# Table: density of states near the Fermi level, distance to the site's neighbours and change in volume per atom of point defects in crystals that contain lanthanum

Below are 9 point defects in crystals that contain lanthanum with their density of states near the Fermi level, distance to the site's neighbours and change in volume per atom. All values were calculated with PBEsol in VASP.

| crystal | crystal structure | defect | DOS within 0.4 eV of the Fermi level (states/eV per atom) | mean distance to neighbours (Å) | change in volume (%) |
|---|---|---|---|---|---|
| La2TiMoN4 | P-6m2 | C-doped, cell of 32 atoms | 0.232 | 2.32 | 0.63 |
| La2InRu6Si3 | Pmm2 | Lu-doped, cell of 24 atoms | 0.855 | 3.43 | -1.60 |
| LaAuSn | P6_3mc | 8.33% Li, +1.2% biaxial strain in the (0001) plane | 0.222 | 3.04 | -0.01 |
| LaCu2Si2 | I4/mmm | Ge-doped, cell of 25 atoms | 0.273 | 2.47 | 0.43 |
| La4Sb3 | I-43d | Pb-doped, cell of 28 atoms | 0.899 | 3.35 | 0.49 |
| La4Pb3 | I-43d | Ag-doped, cell of 28 atoms | 0.813 | 3.37 | -1.15 |
| La3InN | P4/mmm | 25% Bi, −1.2% biaxial strain in the (001) plane | 0.561 | 3.56 | -0.13 |
| LaRu2Si2 | I4/mmm | Sb-doped, cell of 25 atoms | 0.485 | 2.55 | 2.32 |
| La2BiO2 | I4/mmm | Sb-doped, cell of 25 atoms | 0.165 | 3.88 | -0.58 |

In most cases a larger distance to the site's neighbours goes with a smaller change in volume per atom, although there are exceptions. Take La3InN with 25% Bi and Ag-doped La4Pb3, which do not fit: the distance to the site's neighbours of La3InN with 25% Bi is larger (3.56 Å, against 3.37 Å for Ag-doped La4Pb3), whilst its change in volume per atom is larger (-0.13 %, against -1.15 %). Sb-doped La2BiO2 is another exception: its distance to the site's neighbours is larger than that of Lu-doped La2InRu6Si3 (3.88 Å against 3.43 Å), yet its change in volume per atom is larger (-0.58 % against -1.60 %). The distance to the site's neighbours ranges from 2.32 Å for C-doped La2TiMoN4 up to 3.88 Å for Sb-doped La2BiO2.